# Formation energy and mean nearest-neighbour distance for a set of crystals that contain antimony

The data set covers 8 crystals that contain antimony. For each of them the table gives the formation energy and mean nearest-neighbour distance, calculated with PBEsol in VASP.

```
crystal    structure  formation energy (eV/atom)  mean nearest-neighbour distance (Å)
Li3Sb       P6_3/mmc                       -0.64                                2.681
In6SbAs5          Cm                       -0.16                                2.648
Al2BiSb        P-4m2                        0.00                                2.697
AlGa2SbN4      P-4m2                       -0.35                                1.976
Au12Sn3Sb       Fmm2                       -0.05                                2.915
B5Sb2N3          R3m                        0.22                                1.804
PbSbO3         Fm-3m                       -1.24                                2.212
LiSbSO           R3m                       -1.00                                2.421
```

Of all the crystals here, B5Sb2N3 has the highest formation energy (0.22 eV/atom) and PbSbO3 the lowest formation energy (-1.24 eV/atom). Knowing the mean nearest-neighbour distance of a crystal in this table tells little about its formation energy.